## Crystals of space group P3m1: formation energy and lattice parameter a

The table lists formation energy and lattice parameter a for 11 crystals of space group P3m1. All values were calculated with rev-vdW-DF2 in Quantum ESPRESSO.

```
crystal      formation energy (eV/atom)   a (Å)
ZrHfSeS3                          −1.63  3.6645
Zr2WSnS8                          −1.09  3.5659
GeBi3SbS7                         −0.42  3.9817
TiWMo2Te8                         −0.28  3.5796
CdPbPCl                           −0.22  3.4186
GeBi2Sb2Te7                       −0.16  4.3460
Ga2GeBi2Te7                       −0.16  4.2424
Ge2BiAsTe5                        −0.10  4.2400
Al5Cu2Ag5                         −0.01  2.8603
Si4GePb2C5                         0.34  3.1983
Zr3Ge2Pb3C4                        0.50  3.6354
```

Formation energy does not tell us much about lattice parameter a here. There is no clear pattern. Zr3Ge2Pb3C4 has the highest formation energy, at 0.50 eV/atom. ZrHfSeS3 has the lowest, at −1.63 eV/atom. The mean formation energy is −1.05 eV/atom for the 3 crystals that contain sulfur, and −0.01 eV/atom for the others.

These results say nothing about whether each crystal can be made. Some of them exist only on paper.